## Calculated maximum gap near the Fermi level and distance to the site's neighbours of point defects in crystals that contain selenium

For 16 point defects in crystals that contain selenium, the maximum gap near the Fermi level and distance to the site's neighbours were calculated in GPAW with PBE+D3(BJ), and the table collects the results.

```json
[
  {"crystal": "W4Te3Se5", "crystal structure": "P3m1", "defect": "Bi-doped, cell of 36 atoms", "max. gap near the Fermi level (eV)": 0.48, "mean distance to neighbours (Å)": 2.855},
  {"crystal": "W3MoSe3S5", "crystal structure": "Cm", "defect": "10% P", "max. gap near the Fermi level (eV)": 0.46, "mean distance to neighbours (Å)": 2.423},
  {"crystal": "Mo2Se3S", "crystal structure": "P3m1", "defect": "Nb-doped, cell of 24 atoms", "max. gap near the Fermi level (eV)": 0.49, "mean distance to neighbours (Å)": 2.552},
  {"crystal": "SeO2", "crystal structure": "Pmc2_1", "defect": "P-doped, cell of 24 atoms", "max. gap near the Fermi level (eV)": 0.98, "mean distance to neighbours (Å)": 2.295},
  {"crystal": "W3MoSe8", "crystal structure": "Pmm2", "defect": "Cl-doped, cell of 24 atoms", "max. gap near the Fermi level (eV)": 0.68, "mean distance to neighbours (Å)": 2.495},
  {"crystal": "Ga4SeS3", "crystal structure": "Cm", "defect": "Zn-doped, cell of 32 atoms", "max. gap near the Fermi level (eV)": 0.99, "mean distance to neighbours (Å)": 2.409},
  {"crystal": "Ga2SeS", "crystal structure": "P3m1", "defect": "As-doped, cell of 48 atoms", "max. gap near the Fermi level (eV)": 0.60, "mean distance to neighbours (Å)": 2.424},
  {"crystal": "WMoSeS3", "crystal structure": "P3m1", "defect": "Bi-doped, cell of 36 atoms", "max. gap near the Fermi level (eV)": 0.41, "mean distance to neighbours (Å)": 2.893},
  {"crystal": "Se", "crystal structure": "P3_121", "defect": "3.7% Br", "max. gap near the Fermi level (eV)": 0.22, "mean distance to neighbours (Å)": 2.706},
  {"crystal": "SiSe2", "crystal structure": "Ibam", "defect": "12.5% B", "max. gap near the Fermi level (eV)": 1.25, "mean distance to neighbours (Å)": 2.080},
  {"crystal": "Ga2TeSe", "crystal structure": "R3m", "defect": "Sn-doped, cell of 28 atoms", "max. gap near the Fermi level (eV)": 0.23, "mean distance to neighbours (Å)": 2.710},
  {"crystal": "SnSeS", "crystal structure": "P3m1", "defect": "Cl-doped, cell of 36 atoms", "max. gap near the Fermi level (eV)": 0.42, "mean distance to neighbours (Å)": 2.773},
  {"crystal": "WMoSe2S2", "crystal structure": "P3m1", "defect": "I-doped, cell of 24 atoms", "max. gap near the Fermi level (eV)": 0.34, "mean distance to neighbours (Å)": 2.789},
  {"crystal": "Mo2SeS3", "crystal structure": "P-3m1", "defect": "Cl-doped, cell of 36 atoms", "max. gap near the Fermi level (eV)": 0.41, "mean distance to neighbours (Å)": 2.483},
  {"crystal": "InSe", "crystal structure": "R3m", "defect": "Ga-doped, cell of 28 atoms", "max. gap near the Fermi level (eV)": 0.39, "mean distance to neighbours (Å)": 2.531},
  {"crystal": "GaSe", "crystal structure": "R3m", "defect": "Bi-doped, cell of 28 atoms", "max. gap near the Fermi level (eV)": 0.37, "mean distance to neighbours (Å)": 2.677}
]
```

Where the distance to the site's neighbours was larger, the maximum gap near the Fermi level was usually smaller. One exception was Bi-doped W4Te3Se5: its distance to the site's neighbours was larger than that of Ga-doped InSe (2.855 Å against 2.531 Å), yet its maximum gap near the Fermi level was larger (0.48 eV against 0.39 eV). A further exception appeared when Bi-doped WMoSeS3 was compared with Se with 3.7% Br. Despite the larger distance to the site's neighbours of Bi-doped WMoSeS3 (2.893 Å, against 2.706 Å for Se with 3.7% Br), the maximum gap near the Fermi level of Bi-doped WMoSeS3 came out larger: 0.41 eV for Bi-doped WMoSeS3 and 0.22 eV for Se with 3.7% Br. W3MoSe3S5 with 10% P and Zn-doped Ga4SeS3 had nearly the same distance to the site's neighbours, 2.423 Å and 2.409 Å, but clearly different maximum gap near the Fermi level: 0.46 eV against 0.99 eV.